**Density and maximum zone-centre phonon frequency without LO shift of crystals that contain calcium**

Calculated values of the density and maximum zone-centre phonon frequency without LO shift for 10 crystals that contain calcium are collected in the table. The calculations used WC in SIESTA 5.4.2.

| crystal | density (g/cm³) | max. phonon at Γ, no LO shift (cm⁻¹) |
|---|---|---|
| CaCd2As2 (P-3m1) | 5.83 | 192.57 |
| Ca2Si (Pnma) | 2.24 | 264.34 |
| CaMg2BiP (P3m1) | 4.27 | 291.26 |
| BaCa2PbO (P4/mmm) | 5.64 | 305.65 |
| CaLiGa (P-6m2) | 2.88 | 357.13 |
| Ca2SO (Pmma) | 2.96 | 400.84 |
| CaTiO3 (cubic perovskite) | 3.97 | 601.71 |
| Ca2ZrTiO6 (I4/m) | 4.34 | 825.46 |
| Ca2ZrSnO6 (P4/mmm) | 4.74 | 829.67 |
| Rb2CaH4 (I4/mmm) | 2.48 | 1166.50 |

Looking at the density column, the highest value belongs to CaCd2As2 (5.83 g/cm³) and the lowest to Ca2Si (2.24 g/cm³). No clear connection between maximum zone-centre phonon frequency without LO shift and density appears among the crystals listed. Keep in mind that some of these crystals exist only on paper. Whether each of them can be made is not something these calculations tell us.